Lattice parameter c and minimum optical phonon frequency of crystals of the WC type

I calculated the lattice parameter c and minimum optical phonon frequency of 9 crystals of the WC type with MACE-MPA-0 in MACE, and the table below lists the results.

```
crystal	c (Å)	min. optical phonon at Γ (cm⁻¹)
ZrHf	5.1085	66.3
MoN	2.8634	513.7
CuRh	4.3033	105.8
YTe	4.0164	135.2
HfAl	4.7068	134.2
AgPt	4.8505	56.1
RuMo	4.4279	88.3
VC	2.6685	472.7
TaC	2.8874	354.1
```

The minimum optical phonon frequency of MoN, 513.7 cm⁻¹, is the highest minimum optical phonon frequency here, while that of AgPt, 56.1 cm⁻¹, is the lowest minimum optical phonon frequency. The minimum optical phonon frequency and the lattice parameter c tend to move in opposite directions in this table, although a few rows break the pattern. ZrHf and AgPt do not fit the trend: minimum optical phonon frequency 66.3 cm⁻¹ against 56.1 cm⁻¹, yet lattice parameter c 5.1085 Å against 4.8505 Å, so the lattice parameter c of ZrHf is larger.